Calculations with LDA in GPAW with local orbitals give the density of states near the Fermi level, net spin moment per atom and degree of spin polarisation near the Fermi level of 9 crystals of three elements, collected in the table below. Structural relaxation was done beforehand, with rev-vdW-DF2.

\begin{tabular}{lrrrr}
\hline
crystal & structure & DOS within 0.2 eV of the Fermi level (states/eV per atom) & net moment per atom (μB) & degree of spin polarisation (\%) \\
\hline
V2Ge2Te5 & P-3m1 & 0.877 & 0.5 & 96 \\
VSn2S6 & P-3m1 & 0.334 & 0.1 & 86 \\
HfReTe4 & P3m1 & 0.674 & 0.1 & 33 \\
Fe2PCl & P4mm & 0.732 & 1.0 & 32 \\
NbReTe4 & P3m1 & 0.793 & 0.1 & 26 \\
TaFeSe4 & P-6m2 & 0.712 & 0.2 & 17 \\
TaFeTe4 & P-6m2 & 0.816 & 0.3 & 17 \\
NbFeSe4 & P-6m2 & 0.729 & 0.2 & 17 \\
TaFeS4 & P-6m2 & 0.671 & 0.2 & 14 \\
\hline
\end{tabular}

As for degree of spin polarisation near the Fermi level and density of states near the Fermi level, the table gives no sign that one tracks the other. Among the 5 crystals that contain iron, the mean degree of spin polarisation near the Fermi level is 19 %. For all the others it is 60 %.